## Maximum shift of a host atom and gap between filled and empty levels of point defects in crystals that contain selenium

The maximum shift of a host atom and gap between filled and empty levels of 6 point defects in crystals that contain selenium are shown below. They were computed with SIESTA at the WC level.

```
crystal	crystal structure	defect	max. shift of a host atom (Å)	gap between filled and empty levels (eV)
Zn2SeS	Cm	Zn vacancy (site 1 of 6), cell of 35 atoms	0.23	0.0
Sb2Se3	–	Se vacancy (site 2 of 3), sheet, cell of 29 atoms	0.24	0.6
Cd6Te3Se2S	P3m1	Se-on-Te antisite (site 3 of 3), cell of 36 atoms	0.14	0.1
TlBiTeSe	R3m	Te-on-Se antisite, cell of 28 atoms	0.19	0.3
Sn3TeSeS	P3m1	Sn vacancy (next to 3 S and 3 Se), cell of 23 atoms	0.23	0.0
PbSe	rock salt	Pb interstitial, cell of 33 atoms	0.46	0.0
```

These crystals show no clear trend in the maximum shift of a host atom with the gap between filled and empty levels. The 3 crystals that contain sulfur have a mean gap between filled and empty levels of 0.0 eV. The others have a mean of 0.3 eV.